**Elastic constant C13, shear modulus, mean nearest-neighbour distance and elastic constant C44 across crystals of three elements**

The elastic constant C13, shear modulus, mean nearest-neighbour distance and elastic constant C44 in this table come from SevenNet-0+D3(BJ) calculations in SevenNet 0.13.0 and cover 16 crystals of three elements.

| crystal | structure | C13 (GPa) | shear modulus (GPa) | mean nearest-neighbour distance (Å) | C44 (GPa) |
|---|---|---|---|---|---|
| Al2SbAs | P-4m2 | 53 | 22 | 2.516 | 28.2 |
| CdHg4S5 | I-4m2 | 52 | 8 | 2.559 | 13.5 |
| Ga3InS4 | P3m1 | 8 | 14 | 2.392 | 6.5 |
| Sb2Te2S | R3m | 29 | 6 | 2.900 | 3.1 |
| MgPbO2 | P4mm | 13 | 17 | 2.100 | 4.8 |
| In2TeSe | P-3m1 | 15 | 7 | 2.759 | 2.2 |
| GaIn4P5 | R3m | 44 | 26 | 2.489 | 23.9 |
| Ga4BiSb3 | P-4m2 | 39 | 15 | 2.665 | 17.9 |
| Si6SnC7 | R3m | 110 | 105 | 1.900 | 94.6 |
| GaInAs2 | R3m | 39 | 19 | 2.511 | 15.3 |
| ZrHfSe4 | I-4m2 | 15 | 24 | 2.647 | 15.0 |
| Ca2HN | P-3m1 | 17 | 31 | 2.458 | 19.7 |
| GaInTe2 | P-6m2 | 12 | 9 | 2.689 | 3.7 |
| HfSeS | P3m1 | 17 | 26 | 2.580 | 14.9 |
| Ga2SeS | P-6m2 | 6 | 13 | 2.403 | 5.8 |
| CdH2O2 | P-3m1 | 24 | 19 | 1.246 | 13.8 |

I see a general tendency for a higher elastic constant C44 to go with a higher shear modulus. CdHg4S5 does not fit the trend. Compared with MgPbO2, its elastic constant C44 is higher (13.5 GPa against 4.8 GPa), while its shear modulus is lower (8 GPa against 17 GPa). Elastic constant C44 ranges from 2.2 GPa for In2TeSe up to 94.6 GPa for Si6SnC7.